Below are band gap, volume per atom and density for 10 crystals that contain tellurium. All numbers come from our own PBE calculations in VASP 6.6.1.

\begin{tabular}{lrrrr}
\hline
crystal & structure & band gap (eV) & volume per atom (Å³) & density (g/cm³) \\
\hline
ZnBeTeSe & R3m & 1.39 & 23.154 & 5.037 \\
Ca2SnTeO6 & C2/m & 1.34 & 13.790 & 5.087 \\
GePb3Te4 & P4/mmm & 0.64 & 33.556 & 7.451 \\
Ga2Tl2Te3S & Cmcm & 0.58 & 30.803 & 6.490 \\
Cd2TeSe & Cm & 0.40 & 32.963 & 5.433 \\
VTe2 & CdI2 type & 0.00 & 27.589 & 6.142 \\
ZnHgTeSe & R3m & 0.00 & 30.047 & 6.529 \\
AlAgTe2 & R3m & 0.00 & 32.087 & 5.046 \\
BaSrZr2Te6 & P-6m2 & 0.00 & 34.522 & 5.642 \\
MoTeS & F-43m & 0.00 & 22.903 & 6.178 \\
\hline
\end{tabular}

In this table the band gap and the density show no clear relation.

Densities from PBE usually run slightly low, because the method gives volumes slightly larger than measured.